This table holds the band gap and ionisation energy of 15 films with (10-10) faces, calculated with PBE in SIESTA. Before these calculations I had relaxed all crystal structures with PBEsol.

```
crystal            crystal structure                    film  band gap (eV)  ionisation energy (eV)
MgTe(10-10)                 wurtzite                   7.9 Å            2.7                   5.872
AlN(10-10)                         –  8 Å, Al at the surface            2.7                   5.540
SiC(10-10)                  wurtzite        13.3 Å, H-capped            2.6                   4.937
Sc2GaInO6(10-10)               P-3m1                   8.7 Å            2.1                   5.754
ScAl2Ga3N6(10-10)               P31m                   4.8 Å            1.8                   5.645
Al6SeC3S2(10-10)                P31m                  10.4 Å            1.5                   4.615
Al6SbAs5(10-10)                 P31m                  12.2 Å            1.4                   5.113
Mg2ZnO3(10-10)                 P-3m1                   5.2 Å            1.4                   5.533
GaAs(10-10)                 wurtzite                   6.9 Å            1.2                   4.915
Sc2GaN3(10-10)                 P-3m1                   8.1 Å            0.8                   3.981
Al2InN3(10-10)                     –  8 Å, In at the surface            0.6                   4.545
ScInN2(10-10)                   R-3m                   3.8 Å            0.5                   4.157
CuH(10-10)                  wurtzite                  12.2 Å            0.5                   4.402
ZrSiC2(10-10)                 P6_3mc                  14.3 Å            0.3                   2.837
LiNbS2(10-10)               P6_3/mmc                   5.8 Å            0.2                   4.558
```

Sorting by ionisation energy roughly sorts by band gap too, since higher ionisation energies tend to come with larger band gaps. An exception is LiNbS2(10-10): its ionisation energy is higher than that of Sc2GaN3(10-10) (4.558 eV against 3.981 eV), yet its band gap is smaller (0.2 eV against 0.8 eV).

I see the same break in the pattern for Sc2GaInO6(10-10) compared with AlN(10-10). Sc2GaInO6(10-10) has a higher ionisation energy, 5.754 eV to 5.540 eV, while its band gap (2.1 eV) is smaller than that of AlN(10-10) (2.7 eV). Mean ionisation energy: 4.130 eV for the 3 crystals that contain carbon, 5.001 eV for the others. For AlN(10-10) I get an ionisation energy of 5.540 eV and for Mg2ZnO3(10-10) one of 5.533 eV, so nearly the same. Their band gaps, 2.7 eV and 1.4 eV, are clearly apart. I get the highest ionisation energy for MgTe(10-10), at 5.872 eV, and the lowest ionisation energy for ZrSiC2(10-10), at 2.837 eV.